We ran PET-OMat-S calculations in UPET on 10 crystals of space group I4/mmm, and what you see in the table are the resulting minimum optical phonon frequency, mean nearest-neighbour distance, density and maximum zone-centre phonon frequency without LO shift.

| crystal | min. optical phonon at Γ (cm⁻¹) | mean nearest-neighbour distance (Å) | density (g/cm³) | max. phonon at Γ, no LO shift (cm⁻¹) |
|---|---|---|---|---|
| ZrAu2 | 95.8 | 2.9360 | 14.10 | 170.52 |
| ZrHf2TiN4 | 109.9 | 2.2259 | 10.11 | 522.44 |
| CuAg3 | 97.2 | 2.8495 | 9.81 | 171.77 |
| NiCu2Ag | 137.6 | 2.6200 | 9.40 | 234.35 |
| Zr2HfN3 | 134.2 | 2.2542 | 9.31 | 487.07 |
| Nb2Cu3 | 122.7 | 2.6483 | 8.53 | 214.69 |
| In2NiO4 | −209.5 | 1.9819 | 7.03 | 724.07 |
| NbV4C5 | 139.3 | 2.0569 | 6.17 | 681.23 |
| LaCeB8C4 | −110.9 | 1.7677 | 5.27 | 1327.73 |
| LaB2 | 90.9 | 1.9380 | 4.66 | 1116.69 |

For density, the two ends are ZrAu2 at 14.10 g/cm³ and LaB2 at 4.66 g/cm³. There's a tendency here. Where the mean nearest-neighbour distance is larger, the density is usually higher as well. Not every crystal fits, though. Nb2Cu3 has a mean nearest-neighbour distance of 2.6483 Å against 2.2259 Å for ZrHf2TiN4, but its density, at 8.53 g/cm³, is lower than the 10.11 g/cm³ of ZrHf2TiN4.

In this table, a negative frequency stands for an imaginary one. An imaginary frequency tells us the structure is not stable in this form.